**On the lattice parameter a and density of crystals of space group Pmm2 that contain sulfur**

Calculations with SIESTA at the PBEsol level furnish the lattice parameter a and density of the 9 crystals of space group Pmm2 that contain sulfur collected in the following table.

<table>
<tr><th>crystal</th><th>a (Å)</th><th>density (g/cm³)</th></tr>
<tr><td>Pb2SeS</td><td>4.28</td><td>7.892</td></tr>
<tr><td>Cd2Hg2Te2SeS</td><td>4.44</td><td>6.712</td></tr>
<tr><td>CdHgTeS</td><td>4.39</td><td>6.601</td></tr>
<tr><td>LaCoSO2</td><td>3.41</td><td>5.973</td></tr>
<tr><td>Ta2S5</td><td>4.64</td><td>5.639</td></tr>
<tr><td>MgCdHg2S4</td><td>4.17</td><td>5.595</td></tr>
<tr><td>InCuSeS</td><td>4.03</td><td>5.297</td></tr>
<tr><td>MgCdSeS</td><td>4.18</td><td>4.052</td></tr>
<tr><td>KNaNb2S6</td><td>4.61</td><td>3.219</td></tr>
</table>

The density is highest for Pb2SeS, with 7.892 g/cm³, and lowest for KNaNb2S6, with 3.219 g/cm³. One looks in vain here for a systematic link between the lattice parameter a and the density. With lattice parameters a of 4.64 Å and 4.61 Å, Ta2S5 and KNaNb2S6 are hardly distinguishable in this respect, yet the density is 5.639 g/cm³ for the one and 3.219 g/cm³ for the other.